Data for films that contain fluorine: band gap, electron affinity and ionisation energy

The table below lists the band gap, electron affinity and ionisation energy of 10 films that contain fluorine, as calculated with PBE in CP2K. All calculations were performed on structures previously relaxed with r2SCAN.

```
crystal         crystal structure    film  band gap (eV)  electron affinity (eV)  ionisation energy (eV)
NaBF4(001)                   Cmcm   6.9 Å            7.8                    1.39                   9.226
K2SiF6(110)                 Fm-3m  11.4 Å            6.9                    1.40                   8.337
Rb2SiF6(110)                Fm-3m  12.2 Å            6.6                    1.42                   8.059
LiF(110)                rock salt   4.3 Å            5.7                    1.08                   6.817
BaSrF4(100)                P4/nmm   8.4 Å            5.5                    0.84                   6.383
K2TiF6(10-10)               P-3m1  19.8 Å            4.9                    2.41                   7.331
BaClF(100)                 P4/nmm  10.9 Å            4.9                    1.08                   5.998
Li2TiF6(001)             P4_2/mnm   9.1 Å            4.6                    3.73                   8.351
KSrCO3F(11-20)              P-6m2  10.5 Å            3.6                    1.75                   5.372
Li2VO2F(110)                 C2/m   7.9 Å            0.5                    2.75                   3.250
```

- The lowest ionisation energy is obtained for Li2VO2F(110), with 3.250 eV, and the highest for NaBF4(001), with 9.226 eV.
- A larger band gap tends to go with a higher ionisation energy in this table.
- LiF(110) and Li2TiF6(001) run against this tendency. Although LiF(110) has the larger band gap (5.7 eV, compared with 4.6 eV for Li2TiF6(001)), its ionisation energy of 6.817 eV is lower than the 8.351 eV of Li2TiF6(001).